**Calculated minimum direct gap, formation energy and mean nearest-neighbour distance of crystals of space group P4/mmm that contain oxygen**

We consider 11 crystals of space group P4/mmm that contain oxygen. For each of them, minimum direct gap, formation energy and mean nearest-neighbour distance were calculated with PBEsol, using VASP.

```json
[
  {"crystal": "CsNb2BiO7", "minimum direct gap (eV)": 2.0, "formation energy (eV/atom)": -2.34, "mean nearest-neighbour distance (Å)": 2.104},
  {"crystal": "Sr3Ti2SnO9", "minimum direct gap (eV)": 2.2, "formation energy (eV/atom)": -2.95, "mean nearest-neighbour distance (Å)": 2.116},
  {"crystal": "CaSc2ZrO6", "minimum direct gap (eV)": 1.4, "formation energy (eV/atom)": -2.93, "mean nearest-neighbour distance (Å)": 2.121},
  {"crystal": "NaScSn2O6", "minimum direct gap (eV)": 2.3, "formation energy (eV/atom)": -1.89, "mean nearest-neighbour distance (Å)": 2.147},
  {"crystal": "K3Ta2NbO9", "minimum direct gap (eV)": 2.2, "formation energy (eV/atom)": -2.72, "mean nearest-neighbour distance (Å)": 2.158},
  {"crystal": "Zr3HfO8", "minimum direct gap (eV)": 3.4, "formation energy (eV/atom)": -3.55, "mean nearest-neighbour distance (Å)": 2.187},
  {"crystal": "HfSn3O6", "minimum direct gap (eV)": 1.8, "formation energy (eV/atom)": -1.95, "mean nearest-neighbour distance (Å)": 2.199},
  {"crystal": "Hf3SnPb2O9", "minimum direct gap (eV)": 2.1, "formation energy (eV/atom)": -2.60, "mean nearest-neighbour distance (Å)": 2.220},
  {"crystal": "Zr2GePbO6", "minimum direct gap (eV)": 1.8, "formation energy (eV/atom)": -2.32, "mean nearest-neighbour distance (Å)": 2.220},
  {"crystal": "ZrHfSn2O6", "minimum direct gap (eV)": 1.7, "formation energy (eV/atom)": -2.47, "mean nearest-neighbour distance (Å)": 2.220},
  {"crystal": "Ba3Zr2SnO9", "minimum direct gap (eV)": 3.0, "formation energy (eV/atom)": -3.07, "mean nearest-neighbour distance (Å)": 2.245}
]
```

Does the formation energy follow the mean nearest-neighbour distance? For these crystals, no clear pattern emerges. The mean nearest-neighbour distance ranges from 2.104 Å for CsNb2BiO7 to 2.245 Å for Ba3Zr2SnO9. So Ba3Zr2SnO9 has the largest value, and CsNb2BiO7 has the smallest.